Each row of the table belongs to one of 10 crystals that contain zinc and shows its Poisson's ratio, longitudinal speed of sound and density, as LAMMPS 22 Jul 2025 calculates them with rigid-ion Morse.

\begin{tabular}{lrrr}
\hline
crystal & Poisson's ratio & longitudinal speed of sound (km/s) & density (g/cm³) \\
\hline
Mg6ZnO7 (C2/m) & 0.25 & 8.713 & 4.05 \\
CaZr2ZnO6 (P4/mmm) & 0.28 & 8.267 & 4.54 \\
Mg4Zn3O7 (R3m) & 0.25 & 7.855 & 5.16 \\
Mg2Zn2SiSnO8 (C2/m) & 0.31 & 6.948 & 5.03 \\
Mg2Zn3O5 (R3m) & 0.38 & 6.364 & 4.56 \\
MgZn6O7 (Imm2) & 0.38 & 6.051 & 5.35 \\
ZnNiO2 (Cm) & 0.39 & 5.962 & 5.51 \\
ZnO (P6\_3mc) & 0.38 & 5.922 & 5.80 \\
MnZn5O6 (Cm) & 0.38 & 5.745 & 5.53 \\
ZnO (P4\_2/mnm) & 0.40 & 5.630 & 5.56 \\
\hline
\end{tabular}

The lowest density belongs to Mg6ZnO7 (4.05 g/cm³), the highest density to ZnO (P6_3mc) (5.80 g/cm³). As a rule, the longitudinal speed of sound is lower where the density is higher. Mg4Zn3O7 runs against this tendency: its density is higher than that of Mg2Zn3O5 (5.16 g/cm³ against 4.56 g/cm³), yet its longitudinal speed of sound is higher (7.855 km/s against 6.364 km/s). The mean density is 4.83 g/cm³ among the 5 crystals that contain magnesium, compared with 5.39 g/cm³ among the others. Although the density of CaZr2ZnO6 (4.54 g/cm³) almost equals that of Mg2Zn3O5 (4.56 g/cm³), their longitudinal speeds of sound differ clearly: 8.267 km/s against 6.364 km/s.